## Crystals of three elements, with calculated volume per atom, maximum zone-centre phonon frequency without LO shift and minimum direct gap

Listed below are 8 crystals of three elements together with their volume per atom, maximum zone-centre phonon frequency without LO shift and minimum direct gap. The values come from PBE calculations performed in the unnamed code. The mean atomic mass is not a calculated result but follows directly from the chemical formula.

```
crystal           mean atomic mass (u)  volume per atom (Å³)  max. phonon at Γ, no LO shift (cm⁻¹)  minimum direct gap (eV)
TiGeO4 (Cmmm)                       31                 10.24                                 772.6                      1.2
Ga2InN3 (P3m1)                      49                 13.16                                 670.0                      0.3
SrMn2O4 (I4_1/a)                    37                 12.70                                 663.7                      1.2
MgZnO2 (Cmmm)                       30                 12.80                                 569.7                      2.0
MgZn2O3 (P-3m1)                     34                  9.97                                 540.5                      1.7
Zn2CdO3 (Cmc2_1)                    49                 13.65                                 497.3                      0.3
Ga2AsP (C2)                         61                 22.23                                 344.4                      0.8
Pb5Se3S2 (C2/m)                    134                 28.85                                 190.0                      0.5
```

Taken as a whole, the entries with a higher mean atomic mass show a smaller minimum direct gap in most cases. One departure concerns Ga2AsP and Ga2InN3. The mean atomic mass is 61 u for Ga2AsP and 49 u for Ga2InN3, while the minimum direct gap is 0.8 eV and 0.3 eV respectively, so the minimum direct gap of Ga2AsP is larger despite the higher mean atomic mass.